This table gives calculated band gaps for 10 crystals of space group C2. The method is LDA, and the program is GPAW. All calculations start from structures that had been relaxed with r2SCAN. The mean atomic mass in the table follows from the formula alone and needs no calculation.

| crystal | band gap (eV) | mean atomic mass (u) |
|---|---|---|
| Si2GeO6 | 4.712 | 25.0 |
| La2TaNbO8 | 3.705 | 56.6 |
| BeCu2GeTe2Se2 | 0.000 | 77.7 |
| Cd2HgTeSeS | 0.000 | 110.7 |
| Ag2HgSnSe2S2 | 0.000 | 94.6 |
| MgAlInTe2S2 | 1.286 | 69.3 |
| Zr2HfTiSi4Ge4 | 0.000 | 67.6 |
| Si2GeSnO8 | 3.336 | 31.3 |
| Cu2HgSnTe4 | 0.000 | 119.6 |
| ZrSnO4 | 2.555 | 45.7 |

The band gap and the mean atomic mass tend to move in opposite directions: a larger band gap usually comes with a lower mean atomic mass. La2TaNbO8 and Si2GeSnO8 go against the tendency. With 3.705 eV against 3.336 eV, the band gap of La2TaNbO8 is larger, while its mean atomic mass, 56.6 u, is higher than that of Si2GeSnO8, 31.3 u. A mean band gap of 3.577 eV holds for the 4 crystals that contain oxygen, against 0.214 eV for the rest. Not all of these crystals are necessarily accessible. Calculations like these cannot decide that, and some structures exist only on paper.